Here you will find calculated values of the volume per atom and shear modulus for 13 crystals that contain magnesium. The calculations were done with SevenNet-0+D3(BJ) in SevenNet.

| crystal | structure | volume per atom (Å³) | shear modulus (GPa) |
|---|---|---|---|
| Mg4Si3GeN8 | P1 | 10.87 | 89 |
| Mg4SiSnO8 | F-43m | 10.46 | 76 |
| MgO | zinc blende | 12.00 | 47 |
| MgZnSn2O6 | Pm | 11.97 | 43 |
| Mg2CdSnO4 | Pm | 12.74 | 39 |
| MgZnCd4O6 | C2 | 15.00 | 23 |
| MgPbO2 | P4mm | 16.97 | 17 |
| MgSn5O6 | P4mm | 17.48 | 12 |
| MgCl2 | CdI2 type | 22.50 | 12 |
| Mg2CdCl6 | P-31m | 23.63 | 10 |
| MgCd2Cl6 | P-31m | 24.70 | 9 |
| MgCdHg2Te4 | Pc | 34.56 | 8 |
| MgI2 | CdI2 type | 33.60 | 8 |

Looking at the shear modulus and the volume per atom side by side, one tends to fall as the other rises. Not every pair follows the trend. Mg4Si3GeN8, whose shear modulus is higher than that of Mg4SiSnO8 (89 GPa versus 76 GPa), has a volume per atom of 10.87 Å³, which is larger than the 10.46 Å³ found for Mg4SiSnO8. The largest volume per atom in the table belongs to MgCdHg2Te4, at 34.56 Å³. The smallest belongs to Mg4SiSnO8, at 10.46 Å³. The mean volume per atom is 13.80 Å³ for the 7 crystals that contain oxygen and 24.98 Å³ for all the others.